Films with (010) faces that contain antimony and their calculated surface energy and mean nearest-neighbour distance

Calculations with PET-OMat-S in UPET supply the surface energy and mean nearest-neighbour distance of the 9 films with (010) faces that contain antimony shown below.

| crystal | crystal structure | film | surface energy (J/m²) | mean nearest-neighbour distance (Å) |
|---|---|---|---|---|
| PdBiSb(010) | P-1 | 10.9 Å | 0.279 | 2.77 |
| MgSb2(010) | P2_1/m | 4.0 Å | 0.314 | 2.81 |
| BiSb(010) | P2_1/m | 13.4 Å | 0.389 | 2.96 |
| CaSb2(010) | P2_1/m | 8.6 Å | 0.421 | 3.02 |
| Al3Ga2Sb5(010) | Cm | 4.4 Å | 0.428 | 2.64 |
| AlGa2Sb3(010) | Imm2 | 6.5 Å | 0.461 | 2.68 |
| In3SbP2(010) | Imm2 | 6.5 Å | 0.574 | 2.62 |
| FeSb2(010) | Pnnm | 13.0 Å | 0.884 | 2.57 |
| Y2AlRe2Sb(010) | Amm2 | 4.2 Å | 1.455 | 2.70 |

A tendency is apparent: the surface energy is mostly lower in those crystals where the mean nearest-neighbour distance is larger. The tendency does not hold for CaSb2(010) and PdBiSb(010). With a mean nearest-neighbour distance of 3.02 Å, CaSb2(010) lies above PdBiSb(010) at 2.77 Å, yet the surface energy of CaSb2(010) is higher, with 0.421 J/m² against 0.279 J/m². The surface energy ranges from 0.279 J/m² for PdBiSb(010) to 1.455 J/m² for Y2AlRe2Sb(010).